## Lattice parameter a and longitudinal speed of sound of crystals with the wurtzite structure

This table holds the lattice parameter a and longitudinal speed of sound that I calculated for 16 crystals with the wurtzite structure. The calculations were done with PBEsol in Quantum ESPRESSO.

| crystal | a (Å) | longitudinal speed of sound (km/s) |
|---|---|---|
| AgI | 4.56 | 2.712 |
| CdTe | 4.59 | 3.224 |
| CdSe | 4.31 | 3.569 |
| CdS | 4.13 | 4.174 |
| CdO | 3.63 | 4.327 |
| AlSb | 4.34 | 4.654 |
| BeTe | 3.95 | 4.729 |
| HfN | 3.46 | 4.792 |
| SiSn | 4.22 | 4.992 |
| ZnS | 3.78 | 5.431 |
| InN | 3.53 | 5.472 |
| AlAs | 4.01 | 5.775 |
| SnC | 3.55 | 6.136 |
| MgS | 4.02 | 6.256 |
| SiGe | 3.90 | 6.310 |
| BeS | 3.41 | 8.748 |

In most cases a higher longitudinal speed of sound goes along with a smaller lattice parameter a. MgS and HfN are an exception. MgS has the higher longitudinal speed of sound (6.256 km/s against 4.792 km/s). Yet its lattice parameter a is larger, at 4.02 Å against 3.46 Å. For the series CdO 3.63 Å, CdS 4.13 Å, CdSe 4.31 Å, CdTe 4.59 Å, in which one element moves down its group, I find that the lattice parameter a increases steadily. Of all the crystals, CdTe has the largest lattice parameter a, at 4.59 Å, and BeS has the smallest, at 3.41 Å.